Calculated work function and density of states near the Fermi level of films with (110) faces

This table collects calculated work function and density of states near the Fermi level for 11 films with (110) faces. All values come from revPBE calculations carried out in SIESTA. The geometries were taken from an earlier relaxation with PBE.

```
crystal,crystal structure,film,work function (eV),DOS within 0.2 eV of the Fermi level (states/eV per atom)
TiGa2Co3(110),–,"12 Å, Ti at the surface",4.1,0.837
FeCo(110),CsCl type,6.0 Å,4.4,0.741
Fe2CoNi(110),P4/mmm,4.1 Å,4.4,0.690
GaCo(110),–,"12 Å, Ga at the surface",4.5,0.606
Al2NiRh(110),P4/mmm,8.4 Å,4.5,0.475
HfTi2CN2(110),I4/mmm,4.4 Å,2.4,0.458
ZnCu4(110),I4/m,4.1 Å,3.8,0.309
Ba2CaOsO6(110),Fm-3m,11.9 Å,3.1,0.299
LaB5P(110),P4mm,8.9 Å,3.7,0.294
NiPtSiGe(110),P4mm,4.8 Å,4.6,0.276
NiSi2(110),fluorite,11.5 Å,4.4,0.252
```

Sorting the crystals by work function leaves the density of states near the Fermi level without any clear pattern. No crystal in the table exceeds the density of states near the Fermi level of TiGa2Co3(110), which is 0.837 states/eV per atom, and none falls below that of NiSi2(110), which is 0.252 states/eV per atom.